This table holds formation energy, volume per atom and density of 9 crystals that contain tellurium. None of it is measured. I calculated everything with optB88-vdW in VASP 6.6.1.

| crystal | formation energy (eV/atom) | volume per atom (Å³) | density (g/cm³) |
|---|---|---|---|
| Al2TeSe (R3m) | -0.60 | 28.60 | 3.8 |
| NaGa2AgTe4 (I-4) | -0.39 | 32.96 | 4.9 |
| Cd4TeSe3 (P-43m) | -0.53 | 31.00 | 5.5 |
| GaAgTe2 (I-42d) | -0.24 | 31.36 | 5.7 |
| Sn4TeSe2S (P4/mmm) | -0.45 | 28.37 | 5.8 |
| TiTe (WC type) | -0.64 | 21.49 | 6.8 |
| ZrTe (WC type) | -0.91 | 24.41 | 7.4 |
| NiTe (NiAs type) | -0.17 | 18.79 | 8.2 |
| LuTe (WC type) | -1.12 | 27.79 | 9.0 |

The volume per atom is largest for NaGa2AgTe4, with 32.96 Å³, and smallest for NiTe, with 18.79 Å³. The density and the volume per atom tend to move in opposite directions here. GaAgTe2 and Al2TeSe go against this. GaAgTe2 has the higher density (5.7 g/cm³ against 3.8 g/cm³), yet its volume per atom is larger: 31.36 Å³ against 28.60 Å³. The larger volume per atom of GaAgTe2 does not make it the less dense of the two. The mean atomic mass is 108.20 u for GaAgTe2 and 65.13 u for Al2TeSe, and this heavier mass is what makes GaAgTe2 denser.